Table of density of states near the Fermi level and surface energy for films with (110) faces

Here you'll find 10 films with (110) faces. For each, the density of states near the Fermi level and surface energy were calculated with r2SCAN in the unnamed code.

| crystal | crystal structure | film | DOS within 0.2 eV of the Fermi level (states/eV per atom) | surface energy (J/m²) |
|---|---|---|---|---|
| SrCu2Sb2(110) | P4/nmm | 4.5 Å | 0.4 | 0.589 |
| Ti2CN(110) | P4/mmm | 10.7 Å | 0.3 | 1.599 |
| ScHfCu2(110) | P4/mmm | 4.5 Å | 1.1 | 1.619 |
| ZrHfN2(110) | P4/mmm | 4.5 Å | 0.5 | 1.643 |
| Zr2AsN(110) | P4/mmm | 5.0 Å | 0.5 | 0.020 |
| Nb8Au(110) | I4/mmm | 6.8 Å | 1.2 | 2.666 |
| Ta5RuW4(110) | P4/mmm | 6.8 Å | 1.0 | 3.176 |
| Ti4Al5Ag(110) | P4/mmm | 8.0 Å | 0.8 | 1.687 |
| Ta3WMo2(110) | P4/mmm | 9.0 Å | 0.8 | 2.945 |
| Ag8Au(110) | I4/mmm | 18.2 Å | 0.2 | 1.036 |

At 3.176 J/m², the surface energy of Ta5RuW4(110) is the highest surface energy here. The lowest surface energy is that of Zr2AsN(110), at 0.020 J/m². Crystals with a higher surface energy tend to have a higher density of states near the Fermi level as well. Compare Ti2CN(110) with Zr2AsN(110). Although the surface energy of Ti2CN(110) is higher (1.599 J/m² against 0.020 J/m²), its density of states near the Fermi level is lower, at 0.3 states/eV per atom against 0.5 states/eV per atom. Compare Ti2CN(110) and ScHfCu2(110): almost the same surface energy, at 1.599 J/m² and 1.619 J/m², but a density of states near the Fermi level of 0.3 states/eV per atom against 1.1 states/eV per atom.